# Computed minimum optical phonon frequency, maximum zone-centre phonon frequency without LO shift, Young's modulus and bulk modulus across crystals that contain rhenium

Below are 8 crystals that contain rhenium with their minimum optical phonon frequency, maximum zone-centre phonon frequency without LO shift, Young's modulus and bulk modulus, each calculated in the unnamed plane-wave code using PBEsol.

```
crystal    structure  min. optical phonon at Γ (cm⁻¹)  max. phonon at Γ, no LO shift (cm⁻¹)  Young's modulus (GPa)  bulk modulus (GPa)
AlRe2B2         Cmmm                            90.94                                 769.2                 349.66              298.71
Re2SiGe         P2_1                           110.64                                 433.1                 250.91              250.40
Zr2Ta2ReW       C2/m                           112.49                                 255.7                 207.60              204.69
Zr2V2ReW        C2/m                           144.76                                 340.5                 176.24              203.27
Zr2Nb2ReW       C2/m                           123.50                                 315.9                 187.90              195.19
La2ReO5         P4/n                            66.63                                 749.0                 150.34              132.33
Sr2VReS6       Fm-3m                          -139.34                                 484.3                  78.92               91.29
NaInRe2O8        I-4                            36.92                                 948.7                  15.18               22.41
```

The minimum optical phonon frequency is highest for Zr2V2ReW, at 144.76 cm⁻¹, and lowest for Sr2VReS6, at -139.34 cm⁻¹. As a rule, where the maximum zone-centre phonon frequency without LO shift is higher, the minimum optical phonon frequency is lower.

Not every pair follows the rule. The maximum zone-centre phonon frequency without LO shift of AlRe2B2 is higher than that of Sr2VReS6, 769.2 cm⁻¹ against 484.3 cm⁻¹, yet its minimum optical phonon frequency, 90.94 cm⁻¹, is higher than that of Sr2VReS6, -139.34 cm⁻¹. Going down the group, each step reduces the minimum optical phonon frequency: Zr2V2ReW 144.76 cm⁻¹, Zr2Nb2ReW 123.50 cm⁻¹, Zr2Ta2ReW 112.49 cm⁻¹.

A negative value in the table stands for an imaginary frequency. Any imaginary frequency shows that the structure is not stable in this form.